### Calculated formation energy, volume per atom and Young's modulus of crystals that contain lead

This table brings together the formation energy, volume per atom and Young's modulus of 10 crystals that contain lead. The numbers come from calculations with PBEsol in VASP 6.6.1.

| crystal | structure | formation energy (eV/atom) | volume per atom (Å³) | Young's modulus (GPa) |
|---|---|---|---|---|
| BaPbO3 | Imma | -1.80 | 15.81 | 107.57 |
| Sc3PbSe4 | Pm-3m | -1.22 | 22.02 | 95.28 |
| Mg3PbSe4 | Pm-3m | -0.98 | 22.85 | 90.85 |
| LaPdPb2 | P4/mmm | -0.44 | 25.09 | 70.67 |
| Pb4Se3S | Pm-3m | -0.53 | 27.82 | 76.16 |
| CdPb2Te2S | P-3m1 | -0.39 | 28.53 | 56.35 |
| SrPbSe2 | R-3m | -1.29 | 29.35 | 69.93 |
| SnPbTeSe | R3m | -0.40 | 29.72 | 74.12 |
| Ca3La3CdPb | R-3m | -0.22 | 31.27 | 47.64 |
| NaPbSb | P4/nmm | -0.13 | 33.03 | 6.68 |

Among these crystals, BaPbO3 has the highest Young's modulus, at 107.57 GPa, while NaPbSb has the lowest Young's modulus, at 6.68 GPa. Sorting the table by Young's modulus shows that the volume per atom mostly goes the other way, so a higher Young's modulus tends to go with a smaller volume per atom. An exception to this trend shows up with SnPbTeSe and CdPb2Te2S. Although SnPbTeSe has the higher Young's modulus of the two (74.12 GPa against 56.35 GPa), its volume per atom is larger, at 29.72 Å³ against 28.53 Å³.